### Calculated density and mean nearest-neighbour distance of crystals of space group C2/m

Consider the following 6 crystals of space group C2/m. Their density and mean nearest-neighbour distance were calculated using SIESTA at the PBE+U level, and the results are given in the table. The mean atomic mass column is obtained from the formula alone, not from the computed results.

| crystal | density (g/cm³) | mean nearest-neighbour distance (Å) | mean atomic mass (u) |
|---|---|---|---|
| La2AlCu3O6 | 5.29 | 1.9644 | 49 |
| Nb2O5 | 4.40 | 1.8730 | 38 |
| La2YCu3O6 | 5.14 | 1.9863 | 54 |
| AlInCu2O4 | 5.57 | 1.9270 | 42 |
| TaPO5 | 5.28 | 1.6062 | 42 |
| VZn2AsO7 | 4.46 | 1.8071 | 34 |

The mean atomic mass and the mean nearest-neighbour distance broadly rise together: the crystals with a higher mean atomic mass are, for the most part, those with a larger mean nearest-neighbour distance. Compare TaPO5 with Nb2O5: TaPO5 has the higher mean atomic mass, 42 u as against 38 u, and yet its mean nearest-neighbour distance (1.6062 Å) is smaller than that of Nb2O5 (1.8730 Å). No crystal in the table exceeds the mean nearest-neighbour distance of La2YCu3O6, which is 1.9863 Å, and none falls below that of TaPO5, which is 1.6062 Å.